The table lists the surface energy, work function and density of states near the Fermi level of 13 films with (11-20) faces. All values were calculated with PBE in VASP.

| crystal | crystal structure | film | surface energy (J/m²) | work function (eV) | DOS within 0.2 eV of the Fermi level (states/eV per atom) |
|---|---|---|---|---|---|
| PdPt(11-20) | R-3m | 9.8 Å | 1.762 | 5.0 | 2.00 |
| Ti(11-20) | P6/mmm | 11.4 Å | 2.043 | 4.4 | 1.49 |
| TiIn(11-20) | WC type | 7.7 Å | 0.979 | 3.7 | 1.14 |
| RuMo(11-20) | WC type | 9.7 Å | 2.601 | 4.3 | 1.07 |
| In4CoAu(11-20) | R-3m | 6.8 Å | 0.714 | 4.2 | 0.72 |
| HfNbAlC(11-20) | P-3m1 | 4.8 Å | 2.368 | 3.7 | 0.67 |
| HfTaNb2C3(11-20) | R3m | 6.3 Å | 2.997 | 3.6 | 0.54 |
| CoAuAs2(11-20) | P-3m1 | 3.8 Å | 0.382 | 4.5 | 0.53 |
| ZrTe(11-20) | WC type | 15.2 Å | 1.043 | 3.6 | 0.50 |
| InPbTe2(11-20) | R-3m | 4.5 Å | 0.151 | 4.3 | 0.47 |
| MoB2(11-20) | R-3m | 9.1 Å | 3.013 | 4.8 | 0.44 |
| VSiC2(11-20) | P3m1 | 4.7 Å | 2.187 | 4.6 | 0.40 |
| LiSiGe(11-20) | R3m | 11.6 Å | 0.827 | 4.2 | 0.33 |

Knowing the surface energy of a crystal in this table says little about its density of states near the Fermi level. The density of states near the Fermi level is highest for PdPt(11-20) and lowest for LiSiGe(11-20). The values are 2.00 states/eV per atom and 0.33 states/eV per atom.